The table below lists the minimum direct gap and maximum zone-centre phonon frequency without LO shift of 10 crystals that contain indium, as calculated with PBEsol in Quantum ESPRESSO 7.5.

| crystal | structure | minimum direct gap (eV) | max. phonon at Γ, no LO shift (cm⁻¹) |
|---|---|---|---|
| InF3 | R-3c | 4.27 | 585.20 |
| ScAl2InO6 | P-3m1 | 3.11 | 776.17 |
| InAsO3 | R3m | 3.03 | 733.01 |
| ScInN2 | P-4m2 | 1.93 | 588.82 |
| Y3Al2InN6 | P31m | 1.32 | 681.05 |
| NaInSe2 | R-3m | 1.23 | 200.47 |
| Al2GaInP4 | P3m1 | 1.07 | 440.51 |
| InP | P4_2/mnm | 0.71 | 342.09 |
| SrIn2P2 | P6_3/mmc | 0.29 | 275.05 |
| In3AsP2 | I-4m2 | 0.21 | 315.20 |

No crystal in the table exceeded InF3 in minimum direct gap (4.27 eV), and none fell below In3AsP2 (0.21 eV). A higher maximum zone-centre phonon frequency without LO shift was usually found in the crystals whose minimum direct gap was larger. One exception was InF3, whose minimum direct gap of 4.27 eV was larger than the 3.03 eV of InAsO3, while its maximum zone-centre phonon frequency without LO shift, 585.20 cm⁻¹, was lower than that of InAsO3, 733.01 cm⁻¹. A mean minimum direct gap of 0.57 eV was found for the 4 crystals that contain phosphorus, against 2.48 eV for the rest.